This entry covers 7 crystals that contain cadmium. Their minimum optical phonon frequency and isotopically pure lattice thermal conductivity at 300 K were calculated with r2SCAN, using the unnamed code.

```
crystal      structure  min. optical phonon at Γ (cm⁻¹)  lattice thermal conductivity at 300 K, single isotopes (W/(m K))
Zn3CdS4          P-43m                            71.42                                                              15.9
ZnCd2S3           P3m1                            37.36                                                               8.5
Cd5Te4Se           R3m                            21.28                                                               4.4
MgCd5Te4Se2       P3m1                            18.85                                                               3.9
ZnCd3Te4          P3m1                            24.61                                                               4.1
ZnCdHgS3          Imm2                            28.43                                                               1.8
GaInCdO4          Imma                            99.18                                                              11.8
```

Where the isotopically pure lattice thermal conductivity at 300 K is higher, the minimum optical phonon frequency is mostly higher too. Cd5Te4Se and ZnCdHgS3 do not fit the tendency. The isotopically pure lattice thermal conductivity at 300 K is 4.4 W/(m K) for Cd5Te4Se and 1.8 W/(m K) for ZnCdHgS3. The minimum optical phonon frequency is 21.28 cm⁻¹ for Cd5Te4Se and 28.43 cm⁻¹ for ZnCdHgS3, so the minimum optical phonon frequency of Cd5Te4Se is lower. Of all entries, GaInCdO4 shows the highest minimum optical phonon frequency (99.18 cm⁻¹). The lowest minimum optical phonon frequency belongs to MgCd5Te4Se2 (18.85 cm⁻¹). The 3 crystals that contain tellurium have a mean minimum optical phonon frequency of 21.58 cm⁻¹. The others have a mean of 59.10 cm⁻¹.